## Calculated gap between filled and empty levels and maximum atomic spin moment for phosphorus-doped crystals

The table below lists the gap between filled and empty levels and maximum atomic spin moment of 6 phosphorus-doped crystals, all calculated with PBE0@PBE in GPAW 26.7.0. These calculations start from structures that had already been relaxed with r2SCAN.

| crystal | crystal structure | defect | gap between filled and empty levels (eV) | max. spin moment of an atom (μB) |
|---|---|---|---|---|
| LiHS | Pmc2_1 | P-doped, cell of 24 atoms | 2.65 | 0.300 |
| SiO2 | C2/c | P-doped, cell of 24 atoms | 3.02 | 0.328 |
| Al2O3 | R-3 | P-doped, cell of 40 atoms | 2.73 | 0.277 |
| TaNO | P2_1/c | P-doped, cell of 24 atoms | 1.78 | 0.218 |
| K2SeS2 | Cmc2_1 | P-doped, cell of 30 atoms | 2.20 | 0.200 |
| SiGeO4 | C222_1 | P-doped, cell of 24 atoms | 3.40 | 0.319 |

Looking down the column, P-doped SiO2 has the largest maximum atomic spin moment in the table (0.328 μB), while P-doped K2SeS2 has the smallest (0.200 μB). One trend stands out: when the gap between filled and empty levels is larger, the maximum atomic spin moment is in most cases larger too. Looking closely, P-doped Al2O3 and P-doped LiHS do not fit the pattern. The gap between filled and empty levels is 2.73 eV for P-doped Al2O3 and 2.65 eV for P-doped LiHS, while the maximum atomic spin moment is 0.277 μB for P-doped Al2O3 and 0.300 μB for P-doped LiHS, so the maximum atomic spin moment of P-doped Al2O3 is smaller.